The Fermi velocity and density of states near the Fermi level shown here for 7 crystals of the NiAs type come from SCAN calculations run in GPAW 26.7.0. Relaxation of the structures had been done with r2SCAN in advance.

| crystal | mean Fermi velocity (×10⁵ m/s) | DOS within 0.2 eV of the Fermi level (states/eV per atom) |
|---|---|---|
| SiGe | 11.627 | 0.35 |
| PdSb | 7.935 | 0.44 |
| PdSe | 4.547 | 0.45 |
| SiSn | 11.049 | 0.48 |
| PtTe | 7.098 | 0.53 |
| TiSb | 2.670 | 0.83 |
| FeTe | 3.661 | 0.87 |

The highest Fermi velocity in the table belongs to SiGe (11.627 ×10⁵ m/s), the lowest to TiSb (2.670 ×10⁵ m/s). In most cases, the crystals whose density of states near the Fermi level is higher have a lower Fermi velocity. Not every pair follows this. For SiSn, the density of states near the Fermi level is higher than for PdSb (0.48 states/eV per atom against 0.44 states/eV per atom), but the Fermi velocity is higher (11.049 ×10⁵ m/s against 7.935 ×10⁵ m/s).